**Crystals of three elements, calculated longitudinal speed of sound, minimum optical phonon frequency and elastic constant C44**

For 11 crystals of three elements, UPET 0.3.1 calculations at the PET-OMat-S+D3(BJ) level give the longitudinal speed of sound, minimum optical phonon frequency and elastic constant C44 shown below.

```
crystal      structure  longitudinal speed of sound (km/s)  min. optical phonon at Γ (cm⁻¹)  C44 (GPa)
MgSnN2            R-3m                               7.157                              199        102
Hg4Te3Se         P-43m                               2.690                               10         19
Mg4ZnO5         I4/mmm                               8.629                              131        127
HfNiSi    half-Heusler                               5.596                              252         92
RbMgSb          P4/nmm                               3.265                               63          9
TiPtSi    half-Heusler                               5.454                              266         92
Al3SbAs2          P3m1                               5.323                               50         31
NaBeBi        P6_3/mmc                               3.604                               40         14
Zn2TeSe          I-42d                               3.955                               55         34
LaScO3           P-6m2                               6.175                              100         22
Al5AsP4            I-4                               7.371                              134         59
```

Of all entries, Mg4ZnO5 has the highest longitudinal speed of sound (8.629 km/s) and Hg4Te3Se the lowest (2.690 km/s). The elastic constant C44 is mostly higher where the longitudinal speed of sound is higher. LaScO3 and TiPtSi break the pattern. The longitudinal speed of sound of LaScO3 is higher (6.175 km/s against 5.454 km/s), but its elastic constant C44 is lower (22 GPa against 92 GPa).